# Debye temperature, formation energy, volume per atom and density of crystals that contain gallium

Table of Debye temperature, formation energy, volume per atom and density, calculated with PET-OMat-S in UPET 0.3.1, covering 10 crystals that contain gallium.

| crystal | elastic Debye temperature (K) | formation energy (eV/atom) | volume per atom (Å³) | density (g/cm³) |
|---|---|---|---|---|
| Mg4GaInAg2S8 (Amm2) | 274.39 | -0.9499 | 23.328 | 3.4 |
| AlGaPN (Pmc2_1) | 564.20 | -0.5704 | 15.400 | 3.8 |
| AlGa2SbP2 (P3m1) | 341.41 | -0.3089 | 23.650 | 4.1 |
| GaAlSb2 (P2/m) | 245.89 | -0.0399 | 30.625 | 4.6 |
| Ga2CS (P3m1) | 424.14 | -0.0460 | 16.504 | 4.6 |
| AlGa2SbAs2 (Cm) | 305.21 | -0.2884 | 25.690 | 4.7 |
| Ga6Sb3AsP2 (P31m) | 282.17 | -0.1985 | 25.860 | 4.9 |
| AlGa5As2N4 (Cm) | 444.06 | -0.3312 | 14.744 | 5.5 |
| GaCuHg2Se3S (Cm) | 197.94 | -0.3216 | 25.482 | 6.5 |
| Ga2RhRu (P4/mmm) | 395.38 | -0.4985 | 13.905 | 10.3 |

- Of all entries, AlGaPN shows the highest Debye temperature (564.20 K) and GaCuHg2Se3S the lowest (197.94 K).
- Where the Debye temperature is higher, the volume per atom tends to be smaller.
- The trend fails for AlGaPN and Ga2RhRu. Although the Debye temperature of AlGaPN is higher (564.20 K, against 395.38 K), its volume per atom is larger, at 15.400 Å³ against 13.905 Å³.